The table lists bulk modulus, shear modulus, formation energy and volume per atom for 21 crystals that contain tin, calculated at the PET-OMAD-S level with UPET.

| crystal | structure | bulk modulus (GPa) | shear modulus (GPa) | formation energy (eV/atom) | volume per atom (Å³) |
|---|---|---|---|---|---|
| Cs2SrSnCl6 | P4/mmm | 23 | 10.4 | −1.900 | 34.487 |
| TiSnN2 | Ima2 | 96 | 40.7 | −0.780 | 14.759 |
| ZrSnSe4 | I-4 | 11 | 4.1 | −0.577 | 30.303 |
| Zn3Pt4Sn3 | P2/m | 131 | 36.2 | −0.430 | 18.055 |
| SnPbTe2 | P4/mmm | 43 | 21.0 | −0.330 | 32.317 |
| Mg2GeSnP4 | I-4 | 62 | 26.7 | −0.287 | 23.361 |
| InAu2Sn | P-3m1 | 85 | 22.9 | −0.218 | 22.119 |
| SiGe3Sn2N8 | Cm | 210 | 141.6 | −0.174 | 10.745 |
| SrSi2Sn2 | P-3m1 | 45 | 26.6 | −0.160 | 25.592 |
| CdSnP2 | I-42d | 61 | 30.2 | −0.089 | 25.048 |
| Cd2SiSnAs4 | Aem2 | 57 | 24.3 | −0.069 | 25.900 |
| TiAlWSn3 | Cc | 104 | 48.5 | −0.040 | 20.059 |
| Si5SnC6 | Cm | 196 | 143.4 | −0.021 | 11.202 |
| Cu6SnSb | Pmm2 | 108 | 33.8 | 0.023 | 14.019 |
| Si9Ge2Sn | Cm | 78 | 43.1 | 0.044 | 21.442 |
| Si4SnC5 | R3m | 191 | 143.9 | 0.045 | 11.406 |
| Si3Ge2Sn | Imm2 | 70 | 36.1 | 0.069 | 22.980 |
| Si4GeSn | C222_1 | 73 | 40.2 | 0.076 | 22.484 |
| Si7GeSn4 | Pm | 64 | 32.1 | 0.103 | 24.483 |
| NbSnC2 | R3m | 158 | 47.9 | 0.539 | 14.987 |
| SnPbC2 | P-4m2 | 113 | 65.1 | 1.126 | 17.029 |

A larger volume per atom generally goes with a lower bulk modulus across these crystals. Compare Zn3Pt4Sn3 with TiSnN2: the volume per atom is 18.055 Å³ against 14.759 Å³, while the bulk modulus is 131 GPa against 96 GPa, so the bulk modulus of Zn3Pt4Sn3 is higher despite its larger volume per atom. Averaged over the 4 crystals that contain carbon, the volume per atom is 13.656 Å³, compared with 22.833 Å³ for the rest.